In this round I calculated minimum direct gaps for 7 crystals that contain fluorine using VASP 6.6.1 with HSE06+D3(BJ), and I list the values here. The crystal structures used here had already been relaxed with PBEsol before I ran these calculations. The column of mean atomic mass is derived from the formula of each crystal rather than calculated.

| crystal | structure | minimum direct gap (eV) | mean atomic mass (u) |
|---|---|---|---|
| KHF2 | I4/mcm | 9.38 | 19.5 |
| MgF2 | rutile | 9.33 | 20.8 |
| SrF2 | fluorite | 9.24 | 41.9 |
| KBe2BO3F2 | R-3c | 8.05 | 17.1 |
| MgCdHF3 | Cmcm | 6.38 | 32.5 |
| BaCuSF | P4/nmm | 2.74 | 63.0 |
| BaAgSF | P4/nmm | 2.69 | 74.1 |

KHF2 comes out with the largest minimum direct gap in the table, 9.38 eV, while the smallest minimum direct gap, 2.69 eV, belongs to BaAgSF. As far as I can see, the mean atomic mass tends to run against the minimum direct gap: where the minimum direct gap is larger, the mean atomic mass is usually lower. The trend does not hold for MgF2 and KBe2BO3F2. Although the minimum direct gap of MgF2 is larger (9.33 eV compared with 8.05 eV), its mean atomic mass of 20.8 u is higher than the 17.1 u of KBe2BO3F2.